# Calculated minimum direct gap, effective electron mass, effective hole mass and mean nearest-neighbour distance for crystals that contain cadmium

The table below lists the minimum direct gap, effective electron mass, effective hole mass and mean nearest-neighbour distance of 7 crystals that contain cadmium, all calculated with PBE in the unnamed code.

```
crystal       structure  minimum direct gap (eV)  electron mass (mₑ)  hole mass (mₑ)  mean nearest-neighbour distance (Å)
Li2CdSiTe4          I-4                     1.74               0.606           0.435                                2.646
CdPbTe2           P-4m2                     1.23               0.253           0.557                                2.960
Cd5Se2S3             Cm                     0.74               0.088           0.233                                2.589
Mg2ZnCd3Se5S       P3m1                     0.91               0.126           0.342                                2.580
Cd5SeS4             R3m                     0.68               0.101           0.321                                2.575
SrCdAg4O4            C2                     0.64               0.499           1.468                                2.126
HfCd2O4            Pbam                     1.37               0.232           1.128                                2.147
```

On the whole, effective hole mass and effective electron mass rise together here: a larger effective hole mass usually comes with a larger effective electron mass. The trend does not hold for HfCd2O4 and Li2CdSiTe4. HfCd2O4 has a larger effective hole mass than Li2CdSiTe4 (1.128 mₑ and 0.435 mₑ). Its effective electron mass of 0.232 mₑ is still smaller than the 0.606 mₑ of Li2CdSiTe4.